So we have 6 crystals of space group Cmme that contain silicon. For each, the table shows the lattice parameter b and lattice parameter a, calculated with PBE. The code was GPAW 26.7.0.

| crystal | b (Å) | a (Å) |
|---|---|---|
| WMoSi4 | 7.88 | 4.56 |
| ZrMoSi4 | 8.24 | 4.65 |
| NbMoSi4 | 8.05 | 4.61 |
| HfMoSi4 | 8.23 | 4.65 |
| TiMoSi4 | 8.04 | 4.55 |
| RuMoSi4 | 7.77 | 4.53 |

Put the lattice parameter b next to the lattice parameter a. Mostly, when one goes up, so does the other. Here's an exception. The lattice parameter b of TiMoSi4, 8.04 Å, is larger than the 7.88 Å of WMoSi4. Even so, the lattice parameter a of TiMoSi4 is smaller: 4.55 Å, where WMoSi4 has 4.56 Å.